We calculate the band gaps of 12 crystals that contain potassium with PBE, using FLEUR, and collect the results in the table below. The crystal structures were relaxed with PBEsol before these calculations. The column with the mean atomic mass follows from the formula and does not depend on the calculations. As a rule, PBE gives band gaps below the measured ones.

| crystal | structure | mean atomic mass (u) | band gap (eV) |
|---|---|---|---|
| KHgSb | P6_3/mmc | 120.48 | 0.000 |
| KTiPBr | R3m | 49.46 | 0.000 |
| KVSe2 | R3m | 62.00 | 0.000 |
| KFe2As2 | I4/mmm | 60.13 | 0.000 |
| KLuIrO4 | I4mm | 67.18 | 0.000 |
| K4HgAs2 | R-3m | 72.40 | 0.807 |
| KBiO2 | R-3m | 70.02 | 0.949 |
| KNbO3 | P4mm | 36.00 | 1.619 |
| KMgP | P4/nmm | 31.46 | 1.856 |
| CsKMnH6 | F-43m | 25.89 | 2.561 |
| KLiZnS2 | I-4m2 | 35.11 | 2.635 |
| KNa2ScF6 | Fm-3m | 24.40 | 5.159 |

Sort the table by band gap, and the mean atomic mass mostly decreases along it. KBiO2 does not fit this tendency: its band gap is larger than that of KTiPBr (0.949 eV against 0.000 eV), yet its mean atomic mass is higher, 70.02 u against 49.46 u. Compare K4HgAs2 and KVSe2 as well. Of the two, K4HgAs2 shows the larger band gap, 0.807 eV against 0.000 eV, and still its mean atomic mass of 72.40 u is higher than the 62.00 u of KVSe2.